The minimum optical phonon frequency, maximum zone-centre phonon frequency without LO shift and mean nearest-neighbour distance in this table were calculated for 14 crystals that contain rubidium with SevenNet-0. The calculations were run in SevenNet.

```
crystal	min. optical phonon at Γ (cm⁻¹)	max. phonon at Γ, no LO shift (cm⁻¹)	mean nearest-neighbour distance (Å)
Rb2S (antifluorite)	66.38	112	3.394
CsRbGe2Br6 (P4/mmm)	-104.97	140	3.000
RbGeBr3 (cubic perovskite)	-95.32	71	2.999
ThRbCuS3 (Cmcm)	29.84	308	2.605
RbIF2 (R-3m)	50.98	354	2.276
Rb2Al2SO3 (R-3m)	-113.60	933	2.232
Rb2CuAuO2 (C2/m)	42.87	589	2.207
RbLiSO (P3m1)	28.35	833	2.168
RbLaTiNbO6 (F-43m)	-164.09	707	2.167
RbLiNb2O6 (R32)	-233.63	844	2.135
RbLiTa2O6 (Amm2)	-178.18	833	2.030
RbNaBeF4 (P6_3)	42.96	823	1.853
RbHgCO3F (P-6m2)	-210.04	1388	1.844
RbNaH2O2 (Pm)	71.16	3775	1.509
```

Taken as a whole, the table shows a tendency for the maximum zone-centre phonon frequency without LO shift to be lower in crystals whose mean nearest-neighbour distance is larger. For Rb2Al2SO3 (mean nearest-neighbour distance 2.232 Å, maximum zone-centre phonon frequency without LO shift 933 cm⁻¹) and RbNaBeF4 (mean nearest-neighbour distance 1.853 Å, maximum zone-centre phonon frequency without LO shift 823 cm⁻¹), the tendency fails: the larger mean nearest-neighbour distance belongs to Rb2Al2SO3, yet its maximum zone-centre phonon frequency without LO shift is higher. The mean nearest-neighbour distance is largest for Rb2S and smallest for RbNaH2O2, with values of 3.394 Å and 1.509 Å. Negative entries in the phonon table are used to denote imaginary frequencies. Where such a frequency appears, the structure is not stable as given.